**Calculated band gap and formation energy for crystals that contain oxygen**

Band gap and formation energy of 15 crystals that contain oxygen, from PBE calculations in VASP 6.6.1.

| crystal | band gap (eV) | formation energy (eV/atom) |
|---|---|---|
| AgHgO (P4/mmm) | 0.00 | 0.067 |
| MoSO (Cmmm) | 0.00 | -1.075 |
| BaMgCd2O4 (P4/mmm) | 0.00 | -1.383 |
| NbNO (I4_1md) | 1.14 | -1.729 |
| Na2HfCoO4 (C2/m) | 0.37 | -2.115 |
| VWO5 (Pmm2) | 0.00 | -2.199 |
| SrNiSi2O6 (C2/c) | 1.49 | -2.453 |
| HfTiW2O8 (Cmm2) | 0.00 | -2.492 |
| CaZr8Pb7O24 (Pm-3m) | 2.50 | -2.547 |
| HfNb3O8 (Immm) | 0.00 | -2.752 |
| YNbO4 (Imm2) | 3.85 | -3.091 |
| KYZr2O6 (P4/mmm) | 2.72 | -3.099 |
| SrCaTi2O6 (Pmm2) | 2.05 | -3.140 |
| ZrTiO4 (I4_1/amd) | 3.36 | -3.189 |
| LaY5Nb2O14 (C2/m) | 2.94 | -3.374 |

Formation energy ranges from -3.374 eV/atom for LaY5Nb2O14 to 0.067 eV/atom for AgHgO. Where band gap is larger, formation energy is mostly lower. For NbNO the band gap is larger than for HfNb3O8 (1.14 eV, 0.00 eV), but the formation energy is higher (-1.729 eV/atom, -2.752 eV/atom). The same holds for Na2HfCoO4 against HfTiW2O8, where the band gap is larger for Na2HfCoO4 (0.37 eV against 0.00 eV) while the formation energy is higher (-2.115 eV/atom against -2.492 eV/atom). 3 crystals contain yttrium. Their mean formation energy is -3.188 eV/atom, that of the others -2.084 eV/atom.